What follows are the calculated volume per atom, density, formation energy and density of states near the Fermi level of 14 crystals of space group P-3m1 that contain palladium. The method was PBEsol, and the program was Quantum ESPRESSO.

```
crystal     volume per atom (Å³)  density (g/cm³)  formation energy (eV/atom)  DOS within 0.2 eV of the Fermi level (states/eV per atom)
Ni2Pd                      12.02            10.30                       0.078                                                        1.7
CoCuPd                     12.33            10.28                       0.104                                                        0.9
NiPd                       12.77            10.74                       0.093                                                        1.9
TiAl2Pd3                   14.52             8.03                      -0.810                                                        0.4
CoPd2Si6                   14.54             5.59                      -0.380                                                        0.2
Pd2Pt                      14.69            15.37                      -0.016                                                        1.9
AlPd2Si2                   15.34             6.41                      -0.410                                                        0.4
Al3Pd2                     15.79             6.18                      -0.786                                                        0.2
Mg3Pd2                     18.42             5.15                      -0.518                                                        0.4
In3Pd2                     19.55             9.47                      -0.508                                                        0.3
CrPdSb2                    19.96             8.36                      -0.122                                                        0.7
NiAu2PdSn4                 20.02            10.72                      -0.332                                                        0.4
Au3PdSn4                   21.65            11.24                      -0.300                                                        0.3
Pd2Pb3                     23.07            12.01                      -0.151                                                        0.4
```

Look down the table, and a pattern appears. A higher formation energy generally goes with a higher density of states near the Fermi level. Compare CoPd2Si6 with TiAl2Pd3. The formation energy is -0.380 eV/atom for CoPd2Si6 and -0.810 eV/atom for TiAl2Pd3. The density of states near the Fermi level is 0.2 states/eV per atom for CoPd2Si6 and 0.4 states/eV per atom for TiAl2Pd3. So CoPd2Si6 has the higher formation energy but the lower density of states near the Fermi level.